### Table of maximum atomic spin moments for crystals of space group P-6

Below are the maximum atomic spin moments of 8 crystals of space group P-6. They were calculated with r2SCAN. The program was VASP. The crystal structures had been relaxed beforehand with a different method, PBE. The formula of each crystal gives its mean atomic mass. No calculation is involved in that value.

```
crystal	max. spin moment of an atom (μB)	mean atomic mass (u)
Mn6AlBSb	3.2	54.4
Fe3Pt3Sb2As	3.0	119.0
Fe6As2P	2.7	57.3
Fe6AsP2	2.5	52.4
Co3Pd3Si2Ge	1.3	69.4
Ti3Co3SiGe2	0.6	54.9
Ti3Co3Si2Ge	0.4	49.9
Ba2CuS3	0.4	72.4
```

No clear link between the mean atomic mass and the maximum atomic spin moment appears in this table. Of the crystals in the table, 3 contain germanium. For these, the maximum atomic spin moment averages 0.8 μB. For the rest, it averages 2.4 μB.